## Table of ionisation energy and band gap for films that contain selenium

For 11 films that contain selenium, ionisation energy and band gap were computed at the PBEsol level with VASP 6.6.1, as listed below.

| crystal | crystal structure | film | ionisation energy (eV) | band gap (eV) |
|---|---|---|---|---|
| Pb2TeSe(110) | Pmc2_1 | 6.3 Å | 4.492 | 0.951 |
| Pb2SeS(100) | Pmn2_1 | 8.6 Å | 4.534 | 1.005 |
| Ge5Te2Se2S(11-20) | R3m | 4.0 Å | 4.731 | 0.765 |
| PdPtSe2S2(001) | P2_1/c | 11.2 Å | 5.098 | 0.245 |
| Cd3Se2S(11-20) | P-3m1 | 3.9 Å | 5.242 | 0.912 |
| Ta3P3Se2O13(100) | – | 10 Å, Se at the surface | 5.548 | 0.796 |
| MgHgTeSe(11-20) | P3m1 | 8.9 Å | 5.700 | 1.274 |
| Zn2CdSe2S(11-20) | P3m1 | 4.0 Å | 5.853 | 2.285 |
| ZnCd3Se2S2(11-20) | R3m | 8.2 Å | 5.877 | 1.629 |
| BeSe(110) | zinc blende | 7.3 Å | 6.021 | 2.423 |
| Zn3BeSeS3(11-20) | R3m | 3.8 Å | 6.197 | 3.111 |

The ionisation energy ranges from 4.492 eV for Pb2TeSe(110) to 6.197 eV for Zn3BeSeS3(11-20). The ionisation energy and the band gap tend to increase together across the table.

Counterexample: PdPtSe2S2(001), ionisation energy 5.098 eV, band gap 0.245 eV, against Pb2TeSe(110), ionisation energy 4.492 eV, band gap 0.951 eV. The ionisation energy is higher for PdPtSe2S2(001), the band gap smaller. Averaged over the 3 crystals that contain zinc, the ionisation energy is 5.976 eV. The remaining entries average 5.171 eV.